Films with (001) faces: net spin moment per atom and density of states near the Fermi level

We used SIESTA 5.4.2 with PBE to calculate the net spin moment per atom and density of states near the Fermi level of 14 films with (001) faces. The table shows what came out. Before these calculations, the crystal structures had been relaxed with PBEsol.

| crystal | crystal structure | film | net moment per atom (μB) | DOS within 0.2 eV of the Fermi level (states/eV per atom) |
|---|---|---|---|---|
| VO2(001) | rutile | 7.0 Å | 0.20 | 0.4 |
| Ni3Ru2(001) | – | 9 Å, Ru at the surface | 0.22 | 1.6 |
| CrFeSi2(001) | P2_1 | 13.5 Å | 0.34 | 0.8 |
| MnAl2ReSn2(001) | P-4m2 | 6.1 Å | 0.53 | 0.5 |
| Ni2Pt(001) | Immm | 3.9 Å | 0.70 | 1.8 |
| MgMnGe(001) | P4/nmm | 6.4 Å | 0.75 | 0.6 |
| CoCu(001) | P2/m | 18.2 Å | 0.81 | 0.8 |
| CrSb2(001) | Pnnm | 6.3 Å | 1.11 | 0.5 |
| Co(001) | Fd-3m | 5.9 Å | 1.75 | 1.2 |
| MnFe2(001) | Fmmm | 11.9 Å | 1.77 | 1.2 |
| Fe2CoO3(001) | I4/mmm | 19.0 Å | 1.83 | 0.7 |
| FeCo(001) | Imma | 4.0 Å | 2.26 | 0.7 |
| MnSe(001) | rock salt | 7.9 Å | 2.36 | 0.3 |
| Fe(001) | bcc | 7.0 Å | 2.64 | 1.1 |

Of all the crystals in the table, Ni2Pt(001) has the highest density of states near the Fermi level (1.8 states/eV per atom) and MnSe(001) the lowest (0.3 states/eV per atom). We looked for a link between the net spin moment per atom and the density of states near the Fermi level, but in this table there is no clear one.